Each row of the table corresponds to one of 15 crystals of two elements and gives its transverse speed of sound, density and longitudinal speed of sound. The values were calculated with PBE using the unnamed code.

| crystal | structure | transverse speed of sound (km/s) | density (g/cm³) | longitudinal speed of sound (km/s) |
|---|---|---|---|---|
| CoSi2 | I4/mmm | 3.741 | 5.3 | 7.14 |
| Y2O3 | Ia-3 | 3.556 | 5.0 | 6.69 |
| Y2O3 | R-3c | 3.526 | 5.1 | 6.61 |
| HfO2 | rutile | 3.337 | 9.1 | 6.14 |
| NbMo | Cmmm | 2.813 | 9.3 | 5.80 |
| OsAs2 | Pnnm | 3.318 | 10.8 | 5.47 |
| HfO2 | I4_1/amd | 2.420 | 8.1 | 5.47 |
| ReW3 | P2/m | 2.745 | 19.3 | 5.14 |
| Ge7C | P-43m | 3.054 | 5.2 | 5.11 |
| In2O3 | Fdd2 | 2.585 | 7.2 | 5.04 |
| TiNb | CsCl type | 1.115 | 6.7 | 4.68 |
| AuPd3 | Cu3Au type | 1.856 | 13.4 | 4.07 |
| AuPd | P4/mmm | 1.641 | 15.2 | 3.71 |
| Ga2Te3 | Cc | 1.667 | 5.2 | 2.76 |
| HgTe | P3_221 | 0.966 | 8.1 | 1.57 |

Of all entries, CoSi2 has the highest transverse speed of sound, at 3.741 km/s, while HgTe has the lowest transverse speed of sound, at 0.966 km/s. The longitudinal speeds of sound and transverse speeds of sound in the table broadly rise together, so that a crystal with a higher longitudinal speed of sound usually also has a higher transverse speed of sound. One departure from this trend is HfO2 (I4_1/amd): its longitudinal speed of sound of 5.47 km/s is higher than that of Ge7C (5.11 km/s), yet its transverse speed of sound, 2.420 km/s, is lower than the 3.054 km/s of Ge7C. The same kind of departure appears when TiNb is compared with Ga2Te3. The longitudinal speed of sound of TiNb is higher, at 4.68 km/s versus 2.76 km/s, while its transverse speed of sound is lower, at 1.115 km/s versus 1.667 km/s. The mean transverse speed of sound is 3.085 km/s among the 5 crystals that contain oxygen and 2.292 km/s among the rest.